Below are 9 crystals of space group P-3m1 with their elastic constant C33, longitudinal speed of sound, mean nearest-neighbour distance and elastic constant C44. All values are calculated: SevenNet-0, run in SevenNet 0.13.0.

```
crystal    C33 (GPa)  longitudinal speed of sound (km/s)  mean nearest-neighbour distance (Å)  C44 (GPa)
ScGa2InO6        247                               6.825                               2.0032         87
NbCr2C3          330                               7.742                               2.0907        103
CrMoC2           598                               7.165                               2.1218        111
HfMoN2           449                               5.793                               2.2071         77
Hf2SN2           227                               4.831                               2.2551         45
NiRu2            364                               5.510                               2.6103         17
Cu5Au3Sb8        101                               3.269                               2.7002         11
Cd2SnSe3          85                               3.672                               2.9023         26
SnPb2S3           65                               3.455                               2.9681         34
```

The mean nearest-neighbour distance and the longitudinal speed of sound tend to move in opposite directions here. Compare NbCr2C3 and ScGa2InO6. The mean nearest-neighbour distance of NbCr2C3 is larger (2.0907 Å against 2.0032 Å), but its longitudinal speed of sound, 7.742 km/s, is higher than that of ScGa2InO6, 6.825 km/s.